### Distance to the site's neighbours and change in volume per atom for point defects in crystals that contain tellurium

The values in the table are not measured but calculated: distance to the site's neighbours and change in volume per atom for 9 point defects in crystals that contain tellurium, obtained with PBEsol in GPAW.

| crystal | crystal structure | defect | mean distance to neighbours (Å) | change in volume (%) |
|---|---|---|---|---|
| Te4S5 | P1 | 25% Sb | 2.497 | -4.55 |
| Be3Te2S | Cc | B-doped, cell of 36 atoms | 1.983 | -1.35 |
| Cd3TeSe2 | P6_3mc | Ag-doped, cell of 36 atoms | 2.613 | -0.76 |
| BeTe | zinc blende | Sb-doped, cell of 32 atoms | 2.401 | -0.37 |
| Sn2TeSe | R-3m | As-doped, cell of 28 atoms | 2.890 | -0.36 |
| GeSnTeSe | Pmm2 | 12.5% Cu, −0.75% biaxial strain in the (001) plane | 2.631 | -0.26 |
| Cd3Hg2Te3Se2 | R3m | In-doped, cell of 30 atoms | 2.800 | 0.80 |
| BaTe2 | I4/mcm | 12.5% Cs | 3.697 | 1.76 |
| HgTe | zinc blende | 25% Sb | 2.982 | 7.94 |

On the whole, a larger change in volume per atom goes with a larger distance to the site's neighbours in this table. Check B-doped Be3Te2S and Te4S5 with 25% Sb for yourself. B-doped Be3Te2S has the larger change in volume per atom (-1.35 %, against -4.55 % for Te4S5 with 25% Sb), yet its distance to the site's neighbours (1.983 Å) is smaller than that of Te4S5 with 25% Sb (2.497 Å).